This page collects calculated mean nearest-neighbour distance, work function, density of states near the Fermi level and surface energy for 8 films with (010) faces that contain oxygen. The calculations were carried out in VASP 6.6.1 at the PBE level.

```
crystal       crystal structure    film  mean nearest-neighbour distance (Å)  work function (eV)  DOS within 0.2 eV of the Fermi level (states/eV per atom)  surface energy (J/m²)
PtRhO4(010)                Cmmm   9.7 Å                                1.979                 6.6                                                       0.62                    0.9
RhIrO4(010)                Cmmm  12.9 Å                                1.970                 6.3                                                       0.68                    1.1
PtOsO4(010)                Cmmm  12.9 Å                                1.981                 6.2                                                       0.77                    0.8
VRuO4(010)                 Cmmm  13.3 Å                                1.860                 6.2                                                       0.70                    0.5
TiIrO4(010)                Cmmm  13.0 Å                                1.954                 6.0                                                       0.50                    0.8
Ta3WO8(010)                Cmmm   3.5 Å                                1.977                 5.1                                                       0.42                    1.2
IrWO4(010)                 Cmmm  13.5 Å                                1.975                 4.9                                                       0.36                    0.8
Na2CuO2(010)               Immm   4.5 Å                                2.073                 2.8                                                       0.27                    0.6
```

The highest density of states near the Fermi level in the table is found for PtOsO4(010) (0.77 states/eV per atom), the lowest for Na2CuO2(010) (0.27 states/eV per atom). In general, the work function is larger where the density of states near the Fermi level is higher. An exception is found for PtOsO4(010) and PtRhO4(010): the density of states near the Fermi level of PtOsO4(010) is higher (0.77 states/eV per atom against 0.62 states/eV per atom), yet its work function is smaller (6.2 eV against 6.6 eV).